This exercise uses calculated data for 9 films with (010) faces that contain sulfur. The table gives minimum direct gap, ionisation energy, electron affinity and surface energy, obtained with PBEsol in Quantum ESPRESSO.

<table>
<tr><th>crystal</th><th>crystal structure</th><th>film</th><th>minimum direct gap (eV)</th><th>ionisation energy (eV)</th><th>electron affinity (eV)</th><th>surface energy (J/m²)</th></tr>
<tr><td>Cu2SiSeS2(010)</td><td>Imm2</td><td>22.0 Å</td><td>0.37</td><td>4.58</td><td>4.3</td><td>0.38</td></tr>
<tr><td>GaCuSeS(010)</td><td>Cc</td><td>3.8 Å</td><td>2.11</td><td>5.68</td><td>3.6</td><td>0.39</td></tr>
<tr><td>Pb6Te3Se2S(010)</td><td>C2/m</td><td>19.9 Å</td><td>0.43</td><td>4.65</td><td>4.3</td><td>0.41</td></tr>
<tr><td>Ge5Te2Se2S(010)</td><td>Cm</td><td>4.0 Å</td><td>1.05</td><td>4.92</td><td>4.0</td><td>0.26</td></tr>
<tr><td>ZnHg2Te2S(010)</td><td>Imm2</td><td>8.8 Å</td><td>0.48</td><td>4.86</td><td>4.4</td><td>0.21</td></tr>
<tr><td>AlAuS3(010)</td><td>Cc</td><td>16.9 Å</td><td>0.44</td><td>6.04</td><td>5.6</td><td>0.31</td></tr>
<tr><td>Zn5TeSe3S(010)</td><td>Imm2</td><td>6.0 Å</td><td>1.51</td><td>5.25</td><td>3.7</td><td>0.43</td></tr>
<tr><td>MgZnCd2S4(010)</td><td>Cm</td><td>4.0 Å</td><td>2.76</td><td>6.34</td><td>3.6</td><td>0.38</td></tr>
<tr><td>Pb2TeS(010)</td><td>C2/m</td><td>4.4 Å</td><td>1.61</td><td>4.83</td><td>3.3</td><td>0.23</td></tr>
</table>

There is a general trend between the minimum direct gap and the ionisation energy. It is not strict, but a larger minimum direct gap mostly means a higher ionisation energy. Pb2TeS(010) and AlAuS3(010) run against this tendency. Although Pb2TeS(010) has the larger minimum direct gap (1.61 eV, compared with 0.44 eV for AlAuS3(010)), its ionisation energy of 4.83 eV is lower than the 6.04 eV of AlAuS3(010).

The ionisation energy ranges from 4.58 eV for Cu2SiSeS2(010) to 6.34 eV for MgZnCd2S4(010). So MgZnCd2S4(010) has the highest value, and Cu2SiSeS2(010) has the lowest. The mean ionisation energy depends on the group. It is 4.90 eV for the 5 crystals that contain tellurium. It is 5.66 eV for those that do not.